# Computed band gap, surface energy and ionisation energy for films that contain cadmium

For 20 films that contain cadmium, the band gap, surface energy and ionisation energy were calculated with PBE using Quantum ESPRESSO and are given below.

\begin{tabular}{lrrrrr}
\hline
crystal & crystal structure & film & band gap (eV) & surface energy (J/m²) & ionisation energy (eV) \\
\hline
ZnCdO2(010) & Pmc2\_1 & 12.1 Å & 0.5 & 0.7 & 5.5 \\
ZnCdTe2(11-20) & R3m & 9.0 Å & 1.5 & 0.2 & 5.3 \\
MgCd3O4(010) & Cm & 7.1 Å & 1.1 & 0.8 & 5.8 \\
ZnCd2Te3(11-20) & P3m1 & 9.1 Å & 1.5 & 0.2 & 5.3 \\
Cd4Se3S(010) & Cm & 8.7 Å & 1.6 & 0.2 & 5.9 \\
Cd3HgSe2S2(010) & Cm & 4.3 Å & 2.0 & 0.2 & 5.9 \\
CdSn2Te3(10-10) & P-3m1 & 11.6 Å & 0.3 & 0.3 & 4.7 \\
Cd5Te2S3(100) & I-4m2 & 8.8 Å & 1.1 & 0.2 & 5.3 \\
CdHgAsI(11-20) & R3m & 4.6 Å & 2.0 & 0.1 & 5.5 \\
HgCdTe2(11-20) & R3m & 7.1 Å & 1.0 & 0.2 & 5.1 \\
ZnCdHgS3(010) & Cm & 8.1 Å & 1.4 & 0.3 & 5.9 \\
CdF2(111) & fluorite & 9.5 Å & 3.1 & 0.3 & 8.3 \\
CdSnS3(11-20) & R-3 & 9.9 Å & 1.2 & 0.3 & 6.4 \\
Zn3Cd2Te3Se2(11-20) & R3m & 4.4 Å & 2.1 & 0.2 & 5.6 \\
BaCd2TeC(11-20) & P3m1 & 4.4 Å & 0.7 & 0.3 & 3.4 \\
Cd4HgS5(100) & I-4m2 & 4.2 Å & 1.8 & 0.2 & 5.9 \\
ZnCdHgTe3(010) & Cm & 9.2 Å & 1.1 & 0.2 & 5.2 \\
MgCdSeS(11-20) & R3m & 6.3 Å & 2.2 & 0.4 & 6.0 \\
CdS(110) & zinc blende & 4.2 Å & 2.1 & 0.3 & 6.0 \\
CdSbS2Cl(001) & Pnma & 12.8 Å & 0.9 & 0.2 & 5.5 \\
\hline
\end{tabular}

In general, the band gap is larger where the ionisation energy is higher. CdSnS3(11-20) does not follow this tendency: its ionisation energy is higher than that of Zn3Cd2Te3Se2(11-20) (6.4 eV compared with 5.6 eV), yet its band gap is smaller (1.2 eV compared with 2.1 eV). Another case is ZnCdHgS3(010), whose ionisation energy (5.9 eV) is higher than that of CdHgAsI(11-20) (5.5 eV), while its band gap (1.4 eV) is smaller than that of CdHgAsI(11-20) (2.0 eV).